## Crystals that contain chlorine and their volume per atom, formation energy and band gap

Below you'll find 7 crystals that contain chlorine with their volume per atom, formation energy and band gap. These are calculated values. The method was PBE, run in VASP 6.6.1.

```json
[
  {"crystal": "Cs2CdPbCl6", "structure": "P4/mmm", "volume per atom (Å³)": 33.8, "formation energy (eV/atom)": -1.53, "band gap (eV)": 2.01},
  {"crystal": "Cd2P3Cl", "structure": "C2/c", "volume per atom (Å³)": 23.2, "formation energy (eV/atom)": -0.38, "band gap (eV)": 1.13},
  {"crystal": "Cs2SnI4Cl2", "structure": "I4/mmm", "volume per atom (Å³)": 44.7, "formation energy (eV/atom)": -1.20, "band gap (eV)": 0.63},
  {"crystal": "Zr2Ge2PCl", "structure": "P4mm", "volume per atom (Å³)": 18.4, "formation energy (eV/atom)": -0.85, "band gap (eV)": 0.00},
  {"crystal": "MgCuPCl", "structure": "P4/mmm", "volume per atom (Å³)": 17.8, "formation energy (eV/atom)": -0.38, "band gap (eV)": 0.00},
  {"crystal": "MgVPCl", "structure": "P4/mmm", "volume per atom (Å³)": 17.7, "formation energy (eV/atom)": -0.47, "band gap (eV)": 0.00},
  {"crystal": "Sr2Pb2Bi3Cl3", "structure": "Cm", "volume per atom (Å³)": 35.0, "formation energy (eV/atom)": -1.07, "band gap (eV)": 0.00}
]
```

The mean formation energy is −0.52 eV/atom for the 4 crystals that contain phosphorus. It is −1.27 eV/atom for all others. Crystals with a larger volume per atom mostly have a lower formation energy. It is a tendency, not a strict rule. Cd2P3Cl and MgVPCl go against this. Cd2P3Cl has the larger volume per atom, 23.2 Å³ against 17.7 Å³. Yet its formation energy is higher, −0.38 eV/atom against −0.47 eV/atom.